This table gives Fermi velocities for 10 crystals of space group P-6m2. None of these values are measured. They come from LDA (VWN) calculations carried out in FLEUR MaX-R8.1. We took the structures as relaxed with PBE and did not relax them again. The mean atomic mass in the table is not a result of the calculations. It follows directly from the formula.

| crystal | mean atomic mass (u) | mean Fermi velocity (×10⁵ m/s) |
|---|---|---|
| Fe2TeSe | 80 | 1.06 |
| CoNiPd | 75 | 2.02 |
| NiCuIr2 | 127 | 2.12 |
| NiCuPt2 | 128 | 2.65 |
| HfWN2 | 98 | 2.72 |
| Mn2TeSe | 79 | 2.92 |
| Co2NiCu | 60 | 3.01 |
| LaAuO2 | 92 | 3.20 |
| Cd2TeSe | 108 | 3.87 |
| Zn2TeSe | 84 | 5.16 |

The Fermi velocity and the mean atomic mass do not appear to be related in any clear way for these crystals. The Fermi velocity ranges from 1.06 ×10⁵ m/s for Fe2TeSe to 5.16 ×10⁵ m/s for Zn2TeSe.